### Density of states near the Fermi level and Fermi velocity in a set of crystals that contain rhodium

The following table covers 14 crystals that contain rhodium. Their density of states near the Fermi level and Fermi velocity are not measured values but results of HSE06 calculations that I carried out with the unnamed plane-wave code. All structures had first been relaxed using r2SCAN. The mean atomic mass is fixed by the formula of each crystal and is therefore not a calculated result.

```
crystal,structure,DOS within 0.2 eV of the Fermi level (states/eV per atom),mean Fermi velocity (×10⁵ m/s),mean atomic mass (u)
Pt3Rh,Cmmm,1.317,3.875,172.0
PdRh2,Immm,1.201,3.769,104.1
NiRh2,Immm,1.076,3.706,88.2
RhRu,WC type,0.797,6.165,102.0
Rh2Ir,Immm,0.789,6.026,132.7
TiAlCuRh,F-43m,0.604,3.892,60.3
AlCuRh2,P4/mmm,0.566,4.460,74.1
NbPtRh2,P4/mmm,0.560,4.324,123.5
Cu3Rh,Cmmm,0.511,5.148,73.4
PtRhMo2,Pmm2,0.458,6.451,122.5
NbAlRh2,P4/mmm,0.406,7.489,81.4
RhIrWMo,Pmmm,0.363,8.848,143.7
RhW,P4/mmm,0.355,9.459,143.4
Al2RhRu,Heusler,0.200,11.334,64.5
```

As a tendency, the Fermi velocity and the density of states near the Fermi level run in opposite directions: the crystals whose Fermi velocity is higher mostly have a density of states near the Fermi level that is lower. Compared with NbPtRh2, RhRu has a higher Fermi velocity, 6.165 ×10⁵ m/s against 4.324 ×10⁵ m/s. Its density of states near the Fermi level, however, is higher: 0.797 states/eV per atom for RhRu and 0.560 states/eV per atom for NbPtRh2. The density of states near the Fermi level ranges from 0.200 states/eV per atom for Al2RhRu to 1.317 states/eV per atom for Pt3Rh.